Ionisation energy, electron affinity and minimum direct gap of single layers

For 6 single layers, the table gives the ionisation energy, electron affinity and minimum direct gap as calculated in VASP 6.6.1 at the r2SCAN+rVV10 level. These calculations start from structures relaxed with rVV10.

```
crystal    ionisation energy (eV)  electron affinity (eV)  minimum direct gap (eV)
GaAsP2Se6                    5.37                     4.3                     1.32
In2SiS3                      5.36                     2.7                     2.62
WSe2                         5.33                     3.7                     1.61
SnSb2Te4                     5.13                     4.3                     0.87
MoTe2                        5.05                     3.9                     1.10
WTe2                         4.86                     3.8                     1.10
```

Crystals with a larger minimum direct gap mostly have a smaller electron affinity. GaAsP2Se6 and MoTe2 run counter to this tendency. The minimum direct gap of GaAsP2Se6 (1.32 eV) exceeds that of MoTe2 (1.10 eV), whereas the electron affinity of GaAsP2Se6 (4.3 eV) is larger than that of MoTe2 (3.9 eV).